For 16 crystals of space group P3m1 that contain selenium, the minimum direct gaps were obtained from HSE06@PBE calculations in GPAW 26.7.0 and are collected in the following table. All calculations were performed on geometries previously relaxed with PBEsol. The mean atomic mass is included for reference and is derived from the chemical formula rather than from the calculations.

```
crystal,minimum direct gap (eV),mean atomic mass (u)
Mg8SeS7,3.72,31.1
MgBeSe2,3.62,47.8
CaZn2SeS2,2.66,52.3
MgZn3Se4,2.52,67.0
Zn3Se2S,2.49,64.4
Zn6Se5S,2.44,68.3
MgCd5SeS5,1.90,68.8
MgCd2Se3,1.87,81.0
Zn2Pb2Te2SeS,1.79,113.9
MgZn5Te3Se3,1.55,80.9
HgPbSe2,1.37,141.4
Mg2HgTe2Se,1.18,97.2
Cd6Te5Se,1.16,116.0
Mg2Hg2SeS3,0.98,78.1
Cd3TeSe2,0.84,103.8
NaPTeSe,0.34,65.1
```

The minimum direct gap ranges from 0.34 eV for NaPTeSe to 3.72 eV for Mg8SeS7. On the whole, crystals with a higher mean atomic mass are found to have a smaller minimum direct gap. An exception is found for Zn2Pb2Te2SeS and NaPTeSe. The mean atomic mass of Zn2Pb2Te2SeS is higher (113.9 u against 65.1 u), yet its minimum direct gap is larger (1.79 eV against 0.34 eV). Nearly the same mean atomic mass is calculated for Zn3Se2S (64.4 u) and NaPTeSe (65.1 u), while the values of the minimum direct gap, 2.49 eV and 0.34 eV, are clearly different.